## Results for crystals that contain germanium: transverse speed of sound and Young's modulus

Using UPET and PET-MAD-S 1.6, we obtained the transverse speed of sound and Young's modulus of 16 crystals that contain germanium, listed in the table that follows.

```
crystal              transverse speed of sound (km/s)  Young's modulus (GPa)
SiGe3Sn2 (Cmc2_1)                               2.688                  91.63
TiPtGe2 (Pmn2_1)                                2.352                 139.58
Si3GeC2 (P3m1)                                  4.595                 204.56
GeSn14C (F-43m)                                 1.848                  51.20
Si2Ge3SnN8 (Pm)                                 4.070                 209.34
SiGeSn2 (P-4m2)                                 2.212                  63.58
TiW3Ge8 (Pm)                                    3.149                 250.81
LuCdGe (P6_3mc)                                 1.769                  80.03
W3MoSi7Ge (Pmm2)                                4.266                 396.23
GeSn (P-3m1)                                    1.999                  56.13
Si6Ge5C (P31m)                                  3.965                 152.89
TiVGe2 (R-3m)                                   3.226                 162.91
Sr2Ca2SiGe (Pmn2_1)                             2.806                  61.90
K6Au2Si3Ge5 (Pm)                                1.790                  30.48
Ge3Sn (P-4m2)                                   2.312                  73.24
ZnCu2GeSe4 (Aem2)                               2.207                  70.50
```

- Crystals with a higher transverse speed of sound mostly show a higher Young's modulus too, although not every pair need follow this.
- The trend does not hold for Sr2Ca2SiGe and LuCdGe. Although the transverse speed of sound of Sr2Ca2SiGe is higher (2.806 km/s versus 1.769 km/s), its Young's modulus (61.90 GPa) is lower than that of LuCdGe (80.03 GPa).
- The mean transverse speed of sound is 3.299 km/s among the 8 entries that contain silicon and 2.358 km/s among those that do not.
- Si3GeC2 has the highest transverse speed of sound in the table, at 4.595 km/s, and LuCdGe has the lowest transverse speed of sound, at 1.769 km/s.

It should be kept in mind that calculations like these do not show whether each of these crystals can be made, and some have so far existed only on paper.